Calculations with PBEsol, performed in GPAW, provide the density of states near the Fermi level and work function of the 16 films with (010) faces that contain molybdenum gathered in the following table.

| crystal | crystal structure | film | DOS within 0.2 eV of the Fermi level (states/eV per atom) | work function (eV) |
|---|---|---|---|---|
| HfNb2MoC4(010) | C2/m | 7.9 Å | 0.5 | 3.85 |
| Zr3Ru2MoSi3(010) | Amm2 | 17.7 Å | 0.5 | 4.01 |
| VMo2Si5Ge(010) | Cm | 9.0 Å | 0.6 | 4.26 |
| WMoSi3Ge(010) | Amm2 | 6.9 Å | 0.7 | 4.36 |
| MoSiGe(010) | Fdd2 | 8.8 Å | 0.7 | 4.39 |
| WMoSi4(010) | Cmmm | 15.7 Å | 0.3 | 4.49 |
| TaWMoP3(010) | Amm2 | 9.7 Å | 0.7 | 4.51 |
| WMo(010) | Imma | 4.4 Å | 1.0 | 4.60 |
| CrMo(010) | – | 11 Å, Cr at the surface | 1.0 | 4.66 |
| FeMo(010) | Cmme | 8.3 Å | 0.9 | 4.69 |
| TiMo(010) | Cmmm | 13.9 Å | 1.2 | 4.71 |
| V2Cr3Mo5(010) | – | 11 Å, V at the surface | 0.9 | 4.76 |
| NbWMo2(010) | Cmmm | 6.7 Å | 1.0 | 4.80 |
| Ta2WMo(010) | Immm | 9.2 Å | 0.8 | 4.81 |
| Ti2Cr3Mo5(010) | – | 11 Å, Ti at the surface | 0.9 | 4.82 |
| ReWMo(010) | – | 9 Å, Re at the surface | 0.9 | 4.99 |

On the whole, the work function is larger where the density of states near the Fermi level is higher, although the trend is not strict. An example of an exception is provided by WMo(010) and Ta2WMo(010). The density of states near the Fermi level is higher for WMo(010) (1.0 states/eV per atom) than for Ta2WMo(010) (0.8 states/eV per atom), but the work function is smaller for WMo(010), at 4.60 eV against 4.81 eV. The largest work function in the table belongs to ReWMo(010) (4.99 eV), and the smallest to HfNb2MoC4(010) (3.85 eV). Averaged over the 5 crystals that contain silicon, the work function is 4.30 eV, while the remaining crystals average 4.65 eV.